Below are 13 crystals of space group P3m1 with their mean nearest-neighbour distances. We computed them with PBE+D3(BJ), using GPAW. The column with mean atomic mass needs no calculation. The formula fixes it.

```
crystal	mean nearest-neighbour distance (Å)	mean atomic mass (u)
WSnSe2S2	2.5670	87.44
ZrVSe2S2	2.5014	60.70
TiSn2Se5S	2.6362	79.13
NbMo3SeS7	2.4263	57.01
NbW3Se2S6	2.4425	82.89
Mg2SeS	2.4679	39.91
MgZnSe2	2.4865	61.91
TaMoTeSe3	2.5946	106.90
NbW3Se6S2	2.5068	98.53
CuSbPCl	2.5476	62.93
Nb2Mo2Se7S	2.5369	80.21
VSnSeS3	2.4997	57.47
TiPtTe2Se2	2.6112	109.35
```

- The mean nearest-neighbour distance and the mean atomic mass mostly go together: a larger mean nearest-neighbour distance usually means a higher mean atomic mass.
- ZrVSe2S2 and NbW3Se2S6 break the trend. With 2.5014 Å, the mean nearest-neighbour distance of ZrVSe2S2 is larger than the 2.4425 Å of NbW3Se2S6. The mean atomic mass of ZrVSe2S2 is lower, though: 60.70 u against 82.89 u.
- The largest mean nearest-neighbour distance is found for TiSn2Se5S (2.6362 Å), the smallest mean nearest-neighbour distance for NbMo3SeS7 (2.4263 Å).